Computed density and maximum zone-centre phonon frequency without LO shift for crystals of space group P4/mmm that contain platinum

Using PBE in the unnamed code, we computed the density and maximum zone-centre phonon frequency without LO shift of 15 crystals of space group P4/mmm that contain platinum. The table summarizes what came out.

```
crystal    density (g/cm³)  max. phonon at Γ, no LO shift (cm⁻¹)
FeHgPt2             16.668                                   244
ZnCdPt2             14.720                                   200
LiZnPt2             13.994                                   442
PdPt                16.246                                   200
InPt5Si             16.290                                   351
InPt5Pb             16.548                                   171
Pt2SiGe             13.218                                   167
Nb2CuPt             11.388                                   211
Ta2CuPt             15.918                                   178
Zr2CuPt             10.067                                   212
CoPt                15.591                                   207
NiPt                15.703                                   231
Hf2CuPt             14.377                                   155
ZnAgPt2             15.007                                   206
Al5Cu3Pt2            8.478                                   352
```

The highest density in the table belongs to FeHgPt2, and the lowest density belongs to Al5Cu3Pt2. No clear trend links density to maximum zone-centre phonon frequency without LO shift in this set of crystals. Averaged over the 5 crystals that contain copper, the density is 12.046 g/cm³, compared with 15.398 g/cm³ for the remaining crystals.